**Crystals of space group Imm2 that contain antimony: computed band gaps**

For 7 crystals of space group Imm2 that contain antimony, band gaps were calculated with LAK in VASP 6.6.1. The table sums up what came out. All structures used here come from an earlier relaxation with r2SCAN. The mean atomic mass column is worked out from the formula and is not an output of the calculations.

| crystal | mean atomic mass (u) | band gap (eV) |
|---|---|---|
| GaIn2Sb3 | 110.8 | 0.283 |
| Ga3In2Sb5 | 104.8 | 0.325 |
| Al3In2Sb5 | 91.9 | 1.256 |
| Al3Ga2Sb5 | 82.9 | 1.302 |
| GaIn2SbP2 | 80.5 | 1.137 |
| Al4GaSb5 | 78.6 | 1.436 |
| AlIn2SbP2 | 73.4 | 1.468 |

For band gap, the range runs from 0.283 eV for GaIn2Sb3 up to 1.468 eV for AlIn2SbP2. Sorting by mean atomic mass mostly sorts by band gap in reverse: crystals with a higher mean atomic mass generally show a smaller band gap. Al3In2Sb5 goes against this: its mean atomic mass is higher than that of GaIn2SbP2 (91.9 u against 80.5 u), yet its band gap is larger (1.256 eV against 1.137 eV). Crystals that contain aluminium (4 of them) average 1.365 eV in band gap, compared with 0.582 eV for the remainder.